Results for crystals of space group Pmn2_1: band gaps

The table lists the band gaps of 7 crystals of space group Pmn2_1, calculated with PBE in VASP. The structures used here come from an earlier relaxation with r2SCAN. The mean atomic mass is not a result of the calculations. It follows from the formula.

| crystal | band gap (eV) | mean atomic mass (u) |
|---|---|---|
| GaInSb2 | 0.0 | 107 |
| GaInAs2 | 0.0 | 84 |
| GaInN2 | 0.3 | 53 |
| ZnAg2SnS4 | 0.4 | 66 |
| GaInP2 | 1.0 | 62 |
| HgSO4 | 1.5 | 49 |
| Li3TaO4 | 5.4 | 33 |

Within one group, the band gap follows no monotonic course along the series GaInN2 0.3 eV, GaInP2 1.0 eV, GaInAs2 0.0 eV, GaInSb2 0.0 eV. A larger band gap mostly goes with a lower mean atomic mass. ZnAg2SnS4 has a larger band gap than GaInN2, 0.4 eV against 0.3 eV, but a higher mean atomic mass, 66 u against 53 u. This runs against the trend. Splitting the table into the 4 crystals that contain indium and the rest gives mean band gaps of 0.3 eV and 2.4 eV.